### Table of outward shift of the neighbours and maximum shift of a host atom, silicon vacancies

Listed here are 15 silicon vacancies together with their outward shift of the neighbours and maximum shift of a host atom, each calculated with GFN1-xTB in tblite.

```json
[
  {"crystal": "Si4Ge3Sn", "crystal structure": "P3m1", "defect": "Si vacancy (next to 4 Si), cell of 31 atoms", "mean outward shift of neighbours (Å)": -0.60, "max. shift of a host atom (Å)": 2.266},
  {"crystal": "Si7Ge3", "crystal structure": "Cm", "defect": "Si vacancy (site 1 of 7), cell of 29 atoms", "mean outward shift of neighbours (Å)": -0.47, "max. shift of a host atom (Å)": 1.205},
  {"crystal": "Si2GeSn", "crystal structure": "Pmm2", "defect": "Si vacancy (next to 2 Si and 2 Sn), +2% biaxial strain in the (001) plane, cell of 31 atoms", "mean outward shift of neighbours (Å)": -0.60, "max. shift of a host atom (Å)": 0.782},
  {"crystal": "Si2Sn", "crystal structure": "Imm2", "defect": "Si vacancy (next to 2 Si and 2 Sn), cell of 29 atoms", "mean outward shift of neighbours (Å)": -0.30, "max. shift of a host atom (Å)": 0.671},
  {"crystal": "Si5Sn3", "crystal structure": "R3m", "defect": "Si vacancy (site 2 of 5), cell of 31 atoms", "mean outward shift of neighbours (Å)": -0.57, "max. shift of a host atom (Å)": 0.628},
  {"crystal": "Si7Sn", "crystal structure": "Pmm2", "defect": "Si vacancy (site 3 of 5), cell of 31 atoms", "mean outward shift of neighbours (Å)": -0.40, "max. shift of a host atom (Å)": 0.459},
  {"crystal": "Si3Ge5Sn2", "crystal structure": "Imm2", "defect": "Si vacancy (site 1 of 2), cell of 29 atoms", "mean outward shift of neighbours (Å)": -0.27, "max. shift of a host atom (Å)": 0.386},
  {"crystal": "Si6GeSnC6", "crystal structure": "R3m", "defect": "Si vacancy (site 3 of 6), cell of 41 atoms", "mean outward shift of neighbours (Å)": 0.32, "max. shift of a host atom (Å)": 0.355},
  {"crystal": "NbSi3C4", "crystal structure": "P3m1", "defect": "Si vacancy (site 3 of 3), cell of 31 atoms", "mean outward shift of neighbours (Å)": 0.31, "max. shift of a host atom (Å)": 0.315},
  {"crystal": "SiGe2Sn", "crystal structure": "P-4m2", "defect": "Si vacancy, cell of 31 atoms", "mean outward shift of neighbours (Å)": -0.22, "max. shift of a host atom (Å)": 0.261},
  {"crystal": "Si3Ge5", "crystal structure": "Pmm2", "defect": "Si vacancy (next to 3 Ge and 1 Si), +0.75% biaxial strain in the (100) plane, cell of 31 atoms", "mean outward shift of neighbours (Å)": -0.12, "max. shift of a host atom (Å)": 0.183},
  {"crystal": "SiGe", "crystal structure": "Pm", "defect": "Si vacancy (site 2 of 4), cell of 31 atoms", "mean outward shift of neighbours (Å)": -0.08, "max. shift of a host atom (Å)": 0.156},
  {"crystal": "Si3Ge4Sn", "crystal structure": "P-4m2", "defect": "Si vacancy (site 2 of 2), cell of 31 atoms", "mean outward shift of neighbours (Å)": -0.12, "max. shift of a host atom (Å)": 0.132},
  {"crystal": "SiGe7", "crystal structure": "Pmm2", "defect": "Si vacancy, +3% biaxial strain in the (100) plane, cell of 31 atoms", "mean outward shift of neighbours (Å)": -0.03, "max. shift of a host atom (Å)": 0.058},
  {"crystal": "CoSi2", "crystal structure": "fluorite", "defect": "Si vacancy, cell of 23 atoms", "mean outward shift of neighbours (Å)": -0.02, "max. shift of a host atom (Å)": 0.025}
]
```

In most cases, a crystal with a larger maximum shift of a host atom has a smaller outward shift of the neighbours. The tendency does not hold for the Si vacancy in Si6GeSnC6 and the Si vacancy in Si3Ge4Sn. Although the maximum shift of a host atom of the Si vacancy in Si6GeSnC6 is larger (0.355 Å, compared with 0.132 Å), its outward shift of the neighbours of 0.32 Å is larger than the -0.12 Å of the Si vacancy in Si3Ge4Sn.